## Lattice parameters a of crystals of space group P-6

The table below gives the lattice parameters a of 7 crystals of space group P-6, calculated with MS2 in VASP 6.6.1. Of the quantities tabulated, only the mean atomic mass is obtained from the formula rather than calculated. Whether every one of these crystals can actually be made is not something these calculations show. Some are known only on paper.

```
crystal     a (Å)  mean atomic mass (u)
La2Br3Cl3    7.75                  78.0
Ca3Ag3SbP2   7.18                  69.7
LaYH6O6      6.40                  23.6
ZrWN2        5.22                  75.8
Ca3Ag3AsP2   7.06                  64.5
HfWN2        5.19                  97.6
Ca3Ag3BiP2   7.24                  79.4
```

In terms of lattice parameter a, La2Br3Cl3 (7.75 Å) and HfWN2 (5.19 Å) mark the two ends of the range. The mean atomic mass and the lattice parameter a do not appear to be related in any consistent way here. In the series Ca3Ag3AsP2 7.06 Å, Ca3Ag3SbP2 7.18 Å, Ca3Ag3BiP2 7.24 Å, where one element is swapped for the next one down its group, every step brings a rise in the lattice parameter a.